**Density, volume per atom and band gap computed for a set of crystals of space group Immm that contain germanium**

Computed values of the density, volume per atom and band gap are given for 8 crystals of space group Immm that contain germanium. We used PBE within Quantum ESPRESSO 7.5. The mean atomic mass follows from the composition. It is not an output of the calculations.

| crystal | density (g/cm³) | volume per atom (Å³) | band gap (eV) | mean atomic mass (u) |
|---|---|---|---|---|
| Mg6SiGe2 | 2.70 | 21.84 | 0.17 | 35 |
| ZrTiGe2S8 | 3.58 | 20.88 | 0.00 | 45 |
| ZrTiGe2Se8 | 5.13 | 24.69 | 0.00 | 76 |
| ZrTiGe2O8 | 5.27 | 10.83 | 1.39 | 34 |
| Ti2SiGe | 5.28 | 15.45 | 0.00 | 49 |
| SiGe3O8 | 5.55 | 9.32 | 1.95 | 31 |
| La3Ge2N3O4 | 7.10 | 13.02 | 0.29 | 56 |
| Ta2SiGe | 11.69 | 16.43 | 0.00 | 116 |

Crystals with a larger band gap tend to have a smaller volume per atom. The trend is not strict. The trend does not hold for Mg6SiGe2 and Ti2SiGe. Mg6SiGe2 has a band gap of 0.17 eV, which is larger than the 0.00 eV of Ti2SiGe. Its volume per atom of 21.84 Å³ is still larger than the 15.45 Å³ of Ti2SiGe. The mean band gap is 1.21 eV over the 3 crystals that contain oxygen. It is 0.03 eV over the remaining crystals.